Calculated net spin moments per atom for crystals that contain oxygen

Here we have 18 crystals that contain oxygen, and the table gives their net spin moments per atom as we calculate them with PBE in CP2K. The geometry comes from another method: we relax each crystal structure with PBEsol before computing anything else. Unlike the other columns, the mean atomic mass follows from the formula rather than from the calculations.

| crystal | structure | mean atomic mass (u) | net moment per atom (μB) |
|---|---|---|---|
| CeLuO3 | P3m1 | 72.6 | 0.00 |
| KCrBiO3 | Imm2 | 58.0 | 0.49 |
| La2TiInO6 | R-3 | 53.7 | 0.10 |
| Rb2NiO2 | I4/mmm | 52.3 | 0.40 |
| Sr2NiWO6 | Fm-3m | 51.4 | 0.20 |
| BaMnO3 | P6_3/mmc | 48.1 | 0.60 |
| BaYMnCuO5 | P4mm | 47.2 | 0.41 |
| La2AlFeO6 | R-3 | 45.7 | 0.50 |
| Sr2FeTeO6 | Fm-3m | 45.5 | 0.42 |
| Sr3ZrTiRuO9 | P3m1 | 43.1 | 0.00 |
| Ti2VWO8 | Cm | 38.2 | 0.20 |
| AlFeAs2O6 | R3m | 32.9 | 0.50 |
| MnGa2SiO6 | P-6m2 | 31.8 | 0.45 |
| TiNi4SiO8 | F-43m | 31.3 | 0.57 |
| CrO2 | P4_2/mnm | 28.0 | 0.67 |
| Fe2PO5 | I4_1/amd | 27.8 | 0.00 |
| Na2LiNi3O6 | P-1 | 27.1 | 0.25 |
| Mg14MnCuO16 | P4/mmm | 22.3 | 0.14 |

Mean atomic mass goes up and down with no clear relation to net spin moment per atom in these crystals.